Density of states near the Fermi level and density of states at the Fermi level across crystals with the rock-salt structure

The table lists the density of states near the Fermi level and density of states at the Fermi level of 6 crystals with the rock-salt structure, calculated with PBE in FLEUR MaX-R8.1. We take the crystal structures from an earlier relaxation with LDA.

| crystal | DOS within 0.2 eV of the Fermi level (states/eV per atom) | DOS at the Fermi level (states/eV per atom) |
|---|---|---|
| VO | 1.09 | 1.10 |
| VN | 0.80 | 0.84 |
| TiN | 0.40 | 0.40 |
| ZrN | 0.32 | 0.33 |
| HfN | 0.29 | 0.30 |
| ScN | 0.03 | 0.02 |

Ranked by the density of states near the Fermi level or by the density of states at the Fermi level, the crystals come out in identical order. The series TiN 0.40 states/eV per atom, ZrN 0.33 states/eV per atom, HfN 0.30 states/eV per atom replaces one element by the next heavier member of its group, and the density of states at the Fermi level decreases each time. The density of states at the Fermi level ranges from 0.02 states/eV per atom for ScN to 1.10 states/eV per atom for VO.